Let's start with the table. It has 7 point defects in crystals that contain antimony, and the distance to the site's neighbours and substitution energy for each come from calculations with PET-OMat-S in UPET.

```
crystal      crystal structure                                                              defect  mean distance to neighbours (Å)  substitution energy (eV)
Al3SbAs2                  Imm2                                          Si-doped, cell of 30 atoms                            2.452                       0.9
Al4Sb2AsP                  R3m                                          Si-doped, cell of 32 atoms                            2.475                       1.5
AlGaSbAs                   R3m  Se-doped, +2% biaxial strain in the (0001) plane, cell of 28 atoms                            2.671                      -0.1
Cu4SbAs                   P4mm                                          Ga-doped, cell of 24 atoms                            2.677                      -0.1
AlSb               zinc blende                                          Ga-doped, cell of 32 atoms                            2.694                       0.0
Bi2Sb2Te3S3                  –                                   Hf-doped, sheet, cell of 20 atoms                            2.773                      -2.7
SrZn2Sb2                 P-3m1                                          Mg-doped, cell of 30 atoms                            2.838                      -0.6
```

The distance to the site's neighbours spans from 2.452 Å for Si-doped Al3SbAs2 up to 2.838 Å for Mg-doped SrZn2Sb2. A crystal with a higher substitution energy here usually has a smaller distance to the site's neighbours, though it isn't a strict rule. If you compare Ga-doped AlSb with Se-doped AlGaSbAs, it goes against the trend. Ga-doped AlSb has the higher substitution energy (0.0 eV against -0.1 eV), and still its distance to the site's neighbours (2.694 Å) is larger than that of Se-doped AlGaSbAs (2.671 Å).

All defects here carry no charge. Their energies assume that atoms are exchanged with the pure elements.